## Crystals that contain manganese: calculated mean nearest-neighbour distance and net spin moment per atom

For 6 crystals that contain manganese I calculated the mean nearest-neighbour distance and net spin moment per atom with PBE, running the calculations in SIESTA. The results are in the table that follows. Unlike the other columns, the mean atomic mass follows from the formula alone.

```
crystal             mean nearest-neighbour distance (Å)  net moment per atom (μB)  mean atomic mass (u)
MnCdTe2 (R-3m)                                   2.9348                     0.000                 105.6
Mn3IrO (P-4m2)                                   2.1184                     0.095                  74.6
MnTl2CoCl6 (P-3m1)                               2.6592                     0.797                  73.5
Ti2MnRu (P4/mmm)                                 2.6205                     0.120                  62.9
HfMnO3 (R3c)                                     2.0684                     1.000                  56.3
TiMnO4 (Cmmm)                                    1.9192                     0.500                  27.8
```

Crystals with a higher mean atomic mass mostly have a larger mean nearest-neighbour distance as well. Compare Mn3IrO with MnTl2CoCl6. Although Mn3IrO has the higher mean atomic mass, 74.6 u against 73.5 u, its mean nearest-neighbour distance of 2.1184 Å is smaller than that of MnTl2CoCl6, 2.6592 Å. The mean nearest-neighbour distance ranges from 1.9192 Å for TiMnO4 to 2.9348 Å for MnCdTe2. In mean atomic mass, Mn3IrO and MnTl2CoCl6 are nearly twins (74.6 u and 73.5 u). In mean nearest-neighbour distance they are not, with 2.1184 Å for Mn3IrO and 2.6592 Å for MnTl2CoCl6.